# Calculated mean nearest-neighbour distance and density of states near the Fermi level for films with (100) faces

The table lists the mean nearest-neighbour distance and density of states near the Fermi level of 12 films with (100) faces, calculated with r2SCAN in VASP.

<table>
<tr><th>crystal</th><th>crystal structure</th><th>film</th><th>mean nearest-neighbour distance (Å)</th><th>DOS within 0.2 eV of the Fermi level (states/eV per atom)</th></tr>
<tr><td>NaAlGe(100)</td><td>P4/nmm</td><td>10.4 Å</td><td>2.736</td><td>0.14</td></tr>
<tr><td>La2BiN(100)</td><td>P4/nmm</td><td>7.2 Å</td><td>2.586</td><td>0.26</td></tr>
<tr><td>Cd2TeSe(100)</td><td>P4/nmm</td><td>6.3 Å</td><td>2.733</td><td>0.29</td></tr>
<tr><td>CoP(100)</td><td>Pnma</td><td>10.0 Å</td><td>2.172</td><td>0.46</td></tr>
<tr><td>Ba2Bi(100)</td><td>I4/mmm</td><td>10.4 Å</td><td>3.558</td><td>0.57</td></tr>
<tr><td>Al3Ni2Ru(100)</td><td>Cmmm</td><td>6.1 Å</td><td>2.473</td><td>0.59</td></tr>
<tr><td>Nb2Mo3(100)</td><td>C2/m</td><td>19.4 Å</td><td>2.673</td><td>0.61</td></tr>
<tr><td>La2InNi2(100)</td><td>P4/mbm</td><td>11.3 Å</td><td>2.692</td><td>0.77</td></tr>
<tr><td>RuC2(100)</td><td>Pmmn</td><td>3.8 Å</td><td>1.597</td><td>0.78</td></tr>
<tr><td>Al4RuMo(100)</td><td>Cmmm</td><td>9.0 Å</td><td>2.600</td><td>0.82</td></tr>
<tr><td>La2Sb(100)</td><td>I4/mmm</td><td>9.1 Å</td><td>3.257</td><td>1.25</td></tr>
<tr><td>PtRu(100)</td><td>Pmn2_1</td><td>5.4 Å</td><td>2.535</td><td>1.41</td></tr>
</table>

Of the crystals listed, PtRu(100) had the highest density of states near the Fermi level (1.41 states/eV per atom) and NaAlGe(100) the lowest (0.14 states/eV per atom). We found no systematic connection between the mean nearest-neighbour distance and the density of states near the Fermi level here. A close match in mean nearest-neighbour distance between NaAlGe(100) (2.736 Å) and La2InNi2(100) (2.692 Å) was not reflected in the density of states near the Fermi level, which was 0.14 states/eV per atom and 0.77 states/eV per atom, respectively.